Calculated mean nearest-neighbour distance, surface energy and work function of films that contain cobalt

For 8 films that contain cobalt, the mean nearest-neighbour distance, surface energy and work function were calculated with PBEsol using VASP. The results are given below.

```
crystal	crystal structure	film	mean nearest-neighbour distance (Å)	surface energy (J/m²)	work function (eV)
FeCoNi(110)	I4mm	3.5 Å	2.3556	2.678	4.66
CoNi4(100)	C2/m	7.1 Å	2.3897	2.715	4.87
CoIrSi2(100)	P2_1	13.7 Å	2.3257	2.554	4.86
Al4Co3(110)	C2/m	10.9 Å	2.3232	1.853	4.45
Fe2Co(010)	Fmmm	7.9 Å	2.3863	2.714	4.99
CoNi2Cu2(110)	I4/mmm	5.2 Å	2.4098	2.355	4.87
CoSi(001)	P2_13	6.6 Å	2.2825	2.248	4.58
Fe4Co(001)	I4/mmm	21.1 Å	2.4116	3.050	4.02
```

The surface energy is mostly higher where the mean nearest-neighbour distance is larger, though not in every case. The tendency does not hold for CoNi2Cu2(110) and FeCoNi(110). The mean nearest-neighbour distance of CoNi2Cu2(110) is larger, 2.4098 Å against 2.3556 Å, but its surface energy, 2.355 J/m², is lower than that of FeCoNi(110), 2.678 J/m². The highest surface energy in the table belongs to Fe4Co(001), at 3.050 J/m². The lowest surface energy belongs to Al4Co3(110), at 1.853 J/m².